The table below lists the effective electron mass, mean nearest-neighbour distance and band gap of 10 crystals that contain lithium, as calculated with r2SCAN in VASP 6.6.1.

```
crystal,structure,electron mass (mₑ),mean nearest-neighbour distance (Å),band gap (eV)
Cs3RbLi2In2F12,R3m,0.701,2.24,6.304
Li3InF6,Fm-3m,0.697,2.11,5.891
NaLiTa2O6,R3,0.970,1.98,3.945
BaLiH3,cubic perovskite,0.409,2.16,2.902
LiHf2AlO6,Pmm2,0.514,1.96,2.858
BaLiTiNbO6,F-43m,0.520,2.14,2.092
LiTiAlPd,F-43m,2.114,2.65,0.926
Li6BiSb,P4/mmm,0.341,2.85,0.811
NaLiSe2,P-6m2,0.313,2.66,0.689
LiInC,P6_3/mmc,0.052,2.40,0.355
```

The largest band gap in the table belongs to Cs3RbLi2In2F12 (6.304 eV), the smallest to LiInC (0.355 eV). A larger effective electron mass is generally accompanied by a larger band gap in this table. One exception is LiTiAlPd. Its effective electron mass of 2.114 mₑ exceeds the 0.697 mₑ of Li3InF6, while its band gap, at 0.926 eV, is smaller than that of Li3InF6, at 5.891 eV. If we separate the 3 crystals that contain indium from the rest, we find a mean band gap of 4.183 eV for them and of 2.032 eV for the others.